This table gives calculated values of the work function, density of states near the Fermi level and surface energy for 12 films that contain niobium. The calculations used PBEsol and were carried out in SIESTA.

| crystal | crystal structure | film | work function (eV) | DOS within 0.2 eV of the Fermi level (states/eV per atom) | surface energy (J/m²) |
|---|---|---|---|---|---|
| NbMo2(100) | Fmmm | 4.8 Å | 3.44 | 1.47 | 3.53 |
| Nb2W3(010) | Fmmm | 4.5 Å | 4.28 | 1.14 | 3.23 |
| ScNbSiGe(010) | Pmc2_1 | 5.2 Å | 4.03 | 0.92 | 2.33 |
| NbAl2Ni(100) | I-4m2 | 9.4 Å | 3.93 | 0.80 | 2.14 |
| TiNbSi4(010) | Amm2 | 5.3 Å | 4.40 | 0.65 | 2.26 |
| Ta5NbC6(100) | C2/m | 4.7 Å | 4.05 | 0.64 | 3.89 |
| Zr2Ti2NbN5(100) | C2/m | 4.5 Å | 3.19 | 0.62 | 3.03 |
| TaNb3N4(100) | Imm2 | 7.4 Å | 3.69 | 0.50 | 3.08 |
| NbC(110) | zinc blende | 8.5 Å | 3.74 | 0.43 | 2.28 |
| TaNbC2(110) | P4/mmm | 4.5 Å | 3.24 | 0.35 | 2.02 |
| NbPS(001) | Immm | 11.9 Å | 4.91 | 0.33 | 1.49 |
| HfNb2CN2(010) | Imm2 | 6.6 Å | 2.79 | 0.25 | 1.82 |

A higher density of states near the Fermi level is, for the most part, accompanied by a higher surface energy. NbAl2Ni(100) and TaNb3N4(100) do not follow the tendency. The density of states near the Fermi level is 0.80 states/eV per atom for NbAl2Ni(100) and 0.50 states/eV per atom for TaNb3N4(100), so higher for NbAl2Ni(100), while the surface energy of NbAl2Ni(100) (2.14 J/m²) is lower than that of TaNb3N4(100) (3.08 J/m²).